The table below lists the formation energy and mean nearest-neighbour distance of 7 crystals that contain germanium, calculated with SevenNet-l3i5+D3(BJ) in SevenNet 0.13.0. The column with the mean atomic mass is derived from the formula and not from any calculation.

```
crystal    structure  mean atomic mass (u)  formation energy (eV/atom)  mean nearest-neighbour distance (Å)
Ge2SeS3         P3m1                    53                     −0.3073                                2.439
CoGe           P2_13                    66                     −0.3253                                2.371
GeSn3O8         P2/m                    46                     −1.7116                                2.003
TiGe3O8         Immm                    33                     −2.0286                                1.903
SiGeO4         P-6m2                    27                     −2.1300                                1.639
Ti2GeO6           C2                    29                     −2.5082                                1.782
Sc2ZrGeO7     Cmc2_1                    33                     −2.8316                                1.954
```

Among these crystals, Ge2SeS3 has the highest formation energy, at −0.3073 eV/atom, and Sc2ZrGeO7 the lowest, at −2.8316 eV/atom. The table shows a tendency for the mean atomic mass to be higher in crystals whose formation energy is higher. The trend does not hold for SiGeO4 and Sc2ZrGeO7. Although the formation energy of SiGeO4 is higher, at −2.1300 eV/atom compared with −2.8316 eV/atom, its mean atomic mass is lower: 27 u against 33 u.